Computed formation energy and mean nearest-neighbour distance for crystals that contain gallium

For 8 crystals that contain gallium, the table gives formation energy and mean nearest-neighbour distance as calculated with MACE-MPA-0 in MACE 0.3.16. The column of mean atomic mass follows from the formula alone.

```
crystal    structure  formation energy (eV/atom)  mean atomic mass (u)  mean nearest-neighbour distance (Å)
Sc3GaO6           Cm                      −3.189                    30                                2.007
ScAlGa2O6     P4/mmm                      −1.699                    31                                2.051
VGaP           P-62m                      −0.278                    51                                2.493
AlGa2InP4      P-42m                      −0.414                    51                                2.420
CaGa4           C2/m                      −0.379                    64                                2.691
AlGa2As3          Cc                      −0.398                    65                                2.479
GaInAs2         P3m1                      −0.274                    84                                2.552
GaPd2Sb       Pmn2_1                      −0.521                   101                                2.606
```

As a rule, a higher mean atomic mass goes with a larger mean nearest-neighbour distance in this table. Against the trend, the mean nearest-neighbour distance of GaInAs2 (2.552 Å) is smaller than that of CaGa4 (2.691 Å), even though the mean atomic mass of GaInAs2 is higher, 84 u against 64 u. Of the crystals in the table, CaGa4 has the largest mean nearest-neighbour distance, 2.691 Å, and Sc3GaO6 the smallest mean nearest-neighbour distance, 2.007 Å.